## The volume per atom and minimum optical phonon frequency of crystals that contain titanium

For 10 crystals that contain titanium, the table gives the volume per atom and minimum optical phonon frequency. These are calculated values, obtained with PET-OMAD-S in UPET 0.3.1. Unlike the other columns, the mean atomic mass is taken from the formula rather than calculated.

\begin{tabular}{lrrr}
\hline
crystal & volume per atom (Å³) & mean atomic mass (u) & min. optical phonon at Γ (cm⁻¹) \\
\hline
Ti3MoN4 (P-6m2) & 9.48 & 37 & 254.26 \\
ZrTi2N3 (Immm) & 10.18 & 38 & 191.74 \\
Ti2NbMoN2 (Imm2) & 12.42 & 52 & 144.03 \\
TiCuPtW (P4mm) & 14.50 & 123 & 143.12 \\
Ti2NbCN2 (Amm2) & 9.93 & 38 & 132.98 \\
TiVW2N2 (Imm2) & 11.41 & 82 & 128.23 \\
ZrHf3Ti2N6 (Pm) & 10.79 & 67 & 118.92 \\
TiWC (I-4m2) & 12.57 & 81 & 114.46 \\
TiTaGe2 (Pmm2) & 15.97 & 94 & 87.61 \\
Ti6InPb (P-6m2) & 17.70 & 76 & 40.00 \\
\hline
\end{tabular}

The minimum optical phonon frequency is highest for Ti3MoN4, with 254.26 cm⁻¹, and lowest for Ti6InPb, with 40.00 cm⁻¹. On the whole, a higher minimum optical phonon frequency goes with a smaller volume per atom, but not in every case. One exception is TiCuPtW, with a minimum optical phonon frequency of 143.12 cm⁻¹ and a volume per atom of 14.50 Å³, compared with ZrHf3Ti2N6, with a minimum optical phonon frequency of 118.92 cm⁻¹ and a volume per atom of 10.79 Å³. Its minimum optical phonon frequency is higher, but its volume per atom is larger. Crystals that contain nitrogen, 6 in this table, average 161.69 cm⁻¹ in minimum optical phonon frequency, while the others average 96.30 cm⁻¹.